We calculated the work function and density of states near the Fermi level for 10 films that contain titanium and collected the results in the table below. The method was PBE, and the program was GPAW. Before these calculations, the crystal structures had been relaxed with PBEsol.

```
crystal          crystal structure                    film  work function (eV)  DOS within 0.2 eV of the Fermi level (states/eV per atom)
TiCoSi(100)                   Pnma                  12.1 Å                 4.8                                                       0.90
TiAu4(001)                    I4/m                   5.9 Å                 4.4                                                       0.91
TiNbNi2Si4(100)                  –  8 Å, Nb at the surface                 4.4                                                       0.52
Ti2Si3Ge(100)                   C2                   4.2 Å                 4.2                                                       0.61
HfTiSi2Ge2(100)                 C2                   8.7 Å                 4.1                                                       0.45
HfTiC2(110)                 P4/mmm                   8.9 Å                 4.1                                                       0.17
TiSi(100)                     Cmmm                   7.2 Å                 3.9                                                       0.68
TiNbC2(10-10)                 R-3m                   3.6 Å                 3.6                                                       0.38
Ti3Be2Ga(10-10)              P-3m1                   3.7 Å                 3.6                                                       1.18
TiAl(11-20)                WC type                   8.5 Å                 3.4                                                       0.90
```

The density of states near the Fermi level was highest for Ti3Be2Ga(10-10) at 1.18 states/eV per atom and lowest for HfTiC2(110) at 0.17 states/eV per atom. In this set of crystals, the work function told us little about the density of states near the Fermi level. We saw no clear pattern between them.